**Crystals of two elements and their density of states near the Fermi level, density and mean nearest-neighbour distance**

We look at the density of states near the Fermi level, density and mean nearest-neighbour distance of 8 crystals of two elements. The numbers are calculated, not measured. The method is RPBE+SOC, and the program is VASP. The mean atomic mass is not a calculated result. It follows directly from the formula.

| crystal | structure | mean atomic mass (u) | DOS within 0.2 eV of the Fermi level (states/eV per atom) | density (g/cm³) | mean nearest-neighbour distance (Å) |
|---|---|---|---|---|---|
| Al3Rh | P4/mmm | 45.96 | 0.418 | 4.901 | 2.677 |
| TiC | rock salt | 29.94 | 0.149 | 4.796 | 2.180 |
| HfC | rock salt | 95.25 | 0.138 | 12.407 | 2.336 |
| TiAl3 | P4/mmm | 32.20 | 0.781 | 3.179 | 2.815 |
| NbC | rock salt | 52.46 | 0.374 | 7.639 | 2.251 |
| TaN | WC type | 97.48 | 0.024 | 14.573 | 2.249 |
| ZrC | rock salt | 51.62 | 0.151 | 6.465 | 2.367 |
| NbN | WC type | 53.46 | 0.110 | 8.013 | 2.245 |

A higher mean atomic mass usually means a higher density in this table. The link is a tendency, not an exact one. One exception is TiAl3 against TiC. TiAl3 has the higher mean atomic mass (32.20 u against 29.94 u). Yet its density is lower: 3.179 g/cm³ against 4.796 g/cm³. TiAl3 is less dense than TiC, even with heavier atoms. The explanation lies in how much room they take. In TiAl3, each atom occupies 16.8 Å³. In TiC, each occupies 10.4 Å³. With density set by mass over volume per atom, this is the full reason. The range of the density runs from 3.179 g/cm³ for TiAl3 to 14.573 g/cm³ for TaN. The series TiC 4.796 g/cm³, ZrC 6.465 g/cm³, HfC 12.407 g/cm³ replaces one element by the next one down its group. The density goes up every time.